### Calculated mean nearest-neighbour distance and net spin moment per atom of crystals of three elements

We calculated the mean nearest-neighbour distance and net spin moment per atom of 17 crystals of three elements with PBE, using VASP 6.6.1. The values are collected below.

```
crystal       structure  mean nearest-neighbour distance (Å)  net moment per atom (μB)
Mn3Co3N8           R-3m                               1.8559                     0.324
TaFeO4             C2/m                               1.9251                     0.833
LiNiO2             C2/m                               1.9584                     0.250
HfNiO3              R-3                               2.0474                     0.400
TiMoN2            P-6m2                               2.1560                     0.045
MnZnBe4           F-43m                               2.2657                     0.451
MgCo6P4           P-6m2                               2.2766                     0.000
VCo4Si10         I4/mmm                               2.3299                     0.048
LaNdH6             R-3m                               2.3376                     0.387
AlCoNi6          P4/mmm                               2.4860                     0.568
Cr3Fe3Ge2         P-6m2                               2.4904                     0.727
BaCo2As2         I4/mmm                               2.5499                     0.201
MnNi2Pt            C2/m                               2.5908                     1.282
NdClO              Cmme                               2.6038                     0.000
CoCuAg2           P-6m2                               2.7539                     0.432
GdNiSb     half-Heusler                               2.7753                     2.333
MnZnTe2            C2/m                               2.8466                     0.000
```

CoCuAg2 and GdNiSb are almost equal in mean nearest-neighbour distance, 2.7539 Å and 2.7753 Å, while the net spin moment per atom is 0.432 μB for CoCuAg2 and 2.333 μB for GdNiSb. We see no clear link between the mean nearest-neighbour distance and the net spin moment per atom among these crystals. Crystals that contain nickel (5 of them) average 0.967 μB in net spin moment per atom, compared with 0.287 μB for the remaining entries.